Computed values of lattice parameter a and density for crystals of the CsCl type that contain oxygen

The table below lists the lattice parameter a and density of 12 crystals of the CsCl type that contain oxygen, as calculated with r2SCAN in VASP 6.6.1. The mean atomic mass given in the table is derived from the composition rather than from the calculations.

| crystal | mean atomic mass (u) | a (Å) | density (g/cm³) |
|---|---|---|---|
| CO | 14.0 | 2.49 | 3.00 |
| MgO | 20.2 | 2.63 | 3.69 |
| AlO | 21.5 | 2.74 | 3.48 |
| ClO | 25.7 | 2.92 | 3.42 |
| CaO | 28.0 | 2.91 | 3.78 |
| TiO | 31.9 | 2.63 | 5.84 |
| NiO | 37.3 | 2.59 | 7.17 |
| CuO | 39.8 | 2.60 | 7.51 |
| ZnO | 40.7 | 2.65 | 7.26 |
| SrO | 51.8 | 3.11 | 5.72 |
| SnO | 67.4 | 3.10 | 7.48 |
| PbO | 111.6 | 3.18 | 11.51 |

As a rule, those crystals whose density is higher also have a mean atomic mass that is higher. Not every crystal fits. MgO has a higher density than ClO (3.69 g/cm³ against 3.42 g/cm³), but a lower mean atomic mass (20.2 u against 25.7 u). Although its atoms are heavier, ClO is the less dense of the two because they take up more room, with a volume per atom of 12.48 Å³ against 9.07 Å³ for MgO. NiO and SrO also run against the tendency: the density is higher for NiO, at 7.17 g/cm³ compared with 5.72 g/cm³, while the mean atomic mass of NiO, 37.3 u, is lower than that of SrO, 51.8 u. SrO has heavier atoms than NiO yet is less dense. The larger volume per atom, 15.03 Å³ against 8.65 Å³, accounts for this. The density is highest for PbO, with 11.51 g/cm³, and lowest for CO, with 3.00 g/cm³.